**Table of lattice parameter a and lattice parameter b: crystals of space group P2/m**

This table holds calculated lattice parameter a and lattice parameter b for 8 crystals of space group P2/m. The calculations were done in UPET 0.3.1 at the PET-OMAD-S+D3(BJ) level. The mean atomic mass in the table is not a result of the calculations. It follows directly from the formula.

| crystal | mean atomic mass (u) | a (Å) | b (Å) |
|---|---|---|---|
| Al4Se3S3 | 44 | 6.1090 | 3.53 |
| LiGaSeS | 47 | 6.1045 | 3.57 |
| ZrTiN2Cl2 | 40 | 5.9551 | 3.45 |
| Y2ScInN4 | 49 | 5.6845 | 3.32 |
| MgZnCl4 | 39 | 5.6577 | 3.53 |
| Y2ScGaN4 | 44 | 5.6212 | 3.23 |
| Y2Sc2AlInN6 | 41 | 5.6024 | 3.25 |
| Y2ScAlN4 | 38 | 5.5729 | 3.21 |

The largest lattice parameter a in the table belongs to Al4Se3S3, at 6.1090 Å. The smallest belongs to Y2ScAlN4, at 5.5729 Å. On the whole, a larger lattice parameter a goes together with a larger lattice parameter b in this table.

Compare ZrTiN2Cl2 with MgZnCl4. The lattice parameter a of ZrTiN2Cl2 is larger (5.9551 Å against 5.6577 Å), while its lattice parameter b is smaller (3.45 Å against 3.53 Å), contrary to the tendency. The 4 crystals that contain yttrium have a mean lattice parameter a of 5.6203 Å. For the others, the mean is 5.9566 Å.